### Crystals of space group C2/m: minimum direct gaps

We calculated the minimum direct gaps of 17 crystals of space group C2/m. The method was G0W0@PBE, and the program was VASP 6.6.1. Before these calculations, all structures had been relaxed with PBEsol. The mean atomic mass is not a calculated result. It follows directly from the chemical formula.

<table>
<tr><th>crystal</th><th>minimum direct gap (eV)</th><th>mean atomic mass (u)</th></tr>
<tr><td>BaSn2PbS4</td><td>1.3</td><td>88.77</td></tr>
<tr><td>Mg2ZnHg3O6</td><td>2.9</td><td>67.65</td></tr>
<tr><td>CaMg2Hg3O6</td><td>3.5</td><td>65.54</td></tr>
<tr><td>Sr2PtTeO6</td><td>4.4</td><td>59.39</td></tr>
<tr><td>BaC2</td><td>4.6</td><td>53.78</td></tr>
<tr><td>GaInN2</td><td>1.1</td><td>53.14</td></tr>
<tr><td>TaAlO4</td><td>6.5</td><td>45.32</td></tr>
<tr><td>Zr2HfSiO8</td><td>4.1</td><td>43.08</td></tr>
<tr><td>Nb2O5</td><td>4.4</td><td>37.97</td></tr>
<tr><td>Ga2O3</td><td>4.2</td><td>37.49</td></tr>
<tr><td>HfSi3O8</td><td>5.6</td><td>32.56</td></tr>
<tr><td>Sc2Ti2O7</td><td>5.8</td><td>27.06</td></tr>
<tr><td>TiO2</td><td>4.7</td><td>26.62</td></tr>
<tr><td>Mg3ZnO4</td><td>5.9</td><td>25.29</td></tr>
<tr><td>Li5SbO5</td><td>5.7</td><td>21.50</td></tr>
<tr><td>Al2O3</td><td>7.6</td><td>20.39</td></tr>
<tr><td>NaN3</td><td>7.8</td><td>16.25</td></tr>
</table>

Crystals with a higher mean atomic mass tend to have a smaller minimum direct gap. The trend is not strict. TaAlO4 and TiO2 run against this trend. TaAlO4 has the higher mean atomic mass (45.32 u against 26.62 u). Yet its minimum direct gap is larger, at 6.5 eV against 4.7 eV.